### Effective hole mass and formation energy of crystals of four elements

The table gives calculated effective hole mass and formation energy for 7 crystals of four elements. The calculations were done in VASP at the PBEsol level. The mean atomic mass column is simply worked out from each formula.

```
crystal	structure	mean atomic mass (u)	hole mass (mₑ)	formation energy (eV/atom)
Al2GaIn2Sb5	Cm	96.21	0.06	-0.0895
Zn2HgSe2S	Imm2	86.89	0.12	-0.5137
ZrSnSe2S2	C2	72.00	0.82	-0.6500
BeAg2SnS4	I-4	58.96	0.47	-0.4561
Ba3HfTi2O9	Amm2	55.35	1.20	-3.3429
Be3HgSeS3	P3m1	50.35	0.61	-0.6909
Li2HfMoO6	R3	38.43	1.90	-2.5888
```

The largest effective hole mass we found belongs to Li2HfMoO6, at 1.90 mₑ. The smallest belongs to Al2GaIn2Sb5, at 0.06 mₑ. Most of the time, the crystals whose formation energy is higher are the ones whose effective hole mass is smaller. ZrSnSe2S2 and Be3HgSeS3 depart from this pattern. The formation energy is higher for ZrSnSe2S2 (-0.6500 eV/atom) than for Be3HgSeS3 (-0.6909 eV/atom), yet the effective hole mass of ZrSnSe2S2, at 0.82 mₑ, is larger than the 0.61 mₑ found for Be3HgSeS3.